The volume per atom and density in the following table were computed in VASP 6.6.1 with optB86b-vdW, for 14 crystals that contain tin. I added the mean atomic mass for comparison. It comes from the formula, not from the calculations.

```
crystal       structure  mean atomic mass (u)  volume per atom (Å³)  density (g/cm³)
TiSnF6            Fm-3m                  35.1                 19.39            3.003
Li2Sn      antifluorite                  44.2                 23.39            3.137
SnO2             P6_222                  50.2                 22.73            3.671
Si2Sn      antifluorite                  58.3                 23.49            4.120
Na2CdSn        P6_3/mmc                  69.3                 27.15            4.237
SnP           rock salt                  74.8                 21.62            5.748
Zr2Ge2SnC          P3m1                  76.4                 21.61            5.871
GeSn2C             P3m1                  80.5                 21.68            6.167
SnO2             rutile                  50.2                 12.38            6.741
SnO2           P4_2/nmc                  50.2                 11.51            7.251
V3Sn              Pm-3n                  67.9                 14.93            7.548
ZnNiSn2           P-3m1                  90.4                 19.21            7.812
Hf3SnO8           I-42m                  65.2                 11.17            9.687
NiCuPdSn           Pmmm                  86.8                 14.32           10.072
```

The smallest volume per atom belongs to Hf3SnO8, at 11.17 Å³. The largest belongs to Na2CdSn, at 27.15 Å³. Looking down the columns, the crystals with the higher density usually have the smaller volume per atom. Compare Na2CdSn and TiSnF6: the density is higher for Na2CdSn (4.237 g/cm³, against 3.003 g/cm³), but the volume per atom is larger (27.15 Å³, against 19.39 Å³). Although the atoms of Na2CdSn take up more room than those of TiSnF6, Na2CdSn is still denser. The reason is the mean atomic mass, which is 69.3 u for Na2CdSn and 35.1 u for TiSnF6. ZnNiSn2 and SnO2 (rutile) go against the tendency as well: ZnNiSn2 has the higher density (7.812 g/cm³ against 6.741 g/cm³), yet its volume per atom of 19.21 Å³ is larger than the 12.38 Å³ of SnO2 (rutile). It might seem that ZnNiSn2, with the larger volume per atom, should be less dense than SnO2 (rutile). It is denser, though, because its atoms are heavier on average, at 90.4 u compared with 50.2 u. On average, the volume per atom is 14.45 Å³ for the 4 crystals that contain oxygen and 20.68 Å³ for the remaining ones.